**Calculated density and mean nearest-neighbour distance of crystals that contain zirconium**

The table lists the density and mean nearest-neighbour distance of 9 crystals that contain zirconium, calculated with SevenNet-0+D3(BJ) in SevenNet 0.13.0. The mean atomic mass column was determined from the composition alone and did not depend on the calculations.

```json
[
  {"crystal": "ZrHf2O6 (P-3m1)", "mean atomic mass (u)": 60, "density (g/cm³)": 9.2, "mean nearest-neighbour distance (Å)": 2.184},
  {"crystal": "ZrTiPb2O6 (P2_1/c)", "mean atomic mass (u)": 65, "density (g/cm³)": 8.1, "mean nearest-neighbour distance (Å)": 2.123},
  {"crystal": "PbZrO3 (P4mm)", "mean atomic mass (u)": 69, "density (g/cm³)": 7.7, "mean nearest-neighbour distance (Å)": 2.152},
  {"crystal": "ZrAl2PbO6 (P4/mmm)", "mean atomic mass (u)": 45, "density (g/cm³)": 7.2, "mean nearest-neighbour distance (Å)": 1.991},
  {"crystal": "Sr2ZrPbO6 (Amm2)", "mean atomic mass (u)": 57, "density (g/cm³)": 6.3, "mean nearest-neighbour distance (Å)": 2.193},
  {"crystal": "ZrO2 (Pca2_1)", "mean atomic mass (u)": 41, "density (g/cm³)": 5.9, "mean nearest-neighbour distance (Å)": 2.102},
  {"crystal": "SrMgZrHfO6 (Pmm2)", "mean atomic mass (u)": 48, "density (g/cm³)": 5.5, "mean nearest-neighbour distance (Å)": 2.097},
  {"crystal": "Zr2SeO3 (Pmm2)", "mean atomic mass (u)": 52, "density (g/cm³)": 4.9, "mean nearest-neighbour distance (Å)": 2.128},
  {"crystal": "ZrSi3S8 (C2/m)", "mean atomic mass (u)": 36, "density (g/cm³)": 3.1, "mean nearest-neighbour distance (Å)": 2.340}
]
```

With 9.2 g/cm³, ZrHf2O6 showed the highest density of all entries. At the other end, the density of ZrSi3S8 was 3.1 g/cm³. The mean atomic mass tended to be higher where the density was higher, with some exceptions. An exception was ZrHf2O6, whose density of 9.2 g/cm³ exceeded the 7.7 g/cm³ of PbZrO3, while its mean atomic mass of 60 u was lower than the 69 u of PbZrO3. Despite having heavier atoms, PbZrO3 is less dense than ZrHf2O6. Its atoms occupy 14.894 Å³ each, compared with 10.875 Å³ for ZrHf2O6, and this accounts for the difference. The 4 crystals that contain lead had a mean density of 7.3 g/cm³, compared with 5.7 g/cm³ for the remainder.